## Computed distance to the site's neighbours and maximum gap near the Fermi level for germanium-doped crystals

Listed below are 8 germanium-doped crystals with their distance to the site's neighbours and maximum gap near the Fermi level, all calculated with PBEsol using the unnamed plane-wave code.

\begin{tabular}{lrrrr}
\hline
crystal & crystal structure & defect & mean distance to neighbours (Å) & max. gap near the Fermi level (eV) \\
\hline
Ba3BPO3 & P6\_3/mmc & Ge-doped, cell of 48 atoms & 3.45 & 0.9 \\
AlGa2InAs4 & P-4m2 & Ge-doped, cell of 32 atoms & 2.50 & 0.2 \\
CdCu2SnSe4 & I-42m & Ge-doped, cell of 32 atoms & 2.43 & 0.3 \\
MgB4 & Pnma & Ge-doped, cell of 40 atoms & 2.06 & 0.2 \\
In2O3 & R-3c & Ge-doped, cell of 40 atoms & 1.97 & 0.9 \\
SrSnO3 & Imma & Ge-doped, cell of 30 atoms & 1.94 & 1.7 \\
Zn2GaNO2 & Cmc2\_1 & Ge-doped, cell of 36 atoms & 1.84 & 1.0 \\
CuCSN & R3m & Ge-doped, cell of 52 atoms & 1.68 & 1.4 \\
\hline
\end{tabular}

Among these crystals, the distance to the site's neighbours is largest for Ge-doped Ba3BPO3 (3.45 Å) and smallest for Ge-doped CuCSN (1.68 Å). Most crystals with a larger distance to the site's neighbours show a smaller maximum gap near the Fermi level. Ge-doped Ba3BPO3 and Ge-doped MgB4 are one exception to this tendency: Ge-doped Ba3BPO3 has the larger distance to the site's neighbours (3.45 Å against 2.06 Å), yet its maximum gap near the Fermi level is larger (0.9 eV against 0.2 eV). A similar distance to the site's neighbours does not imply a similar maximum gap near the Fermi level: Ge-doped In2O3 and Ge-doped SrSnO3 have distances to the site's neighbours of 1.97 Å and 1.94 Å but maximum gaps near the Fermi level of 0.9 eV and 1.7 eV.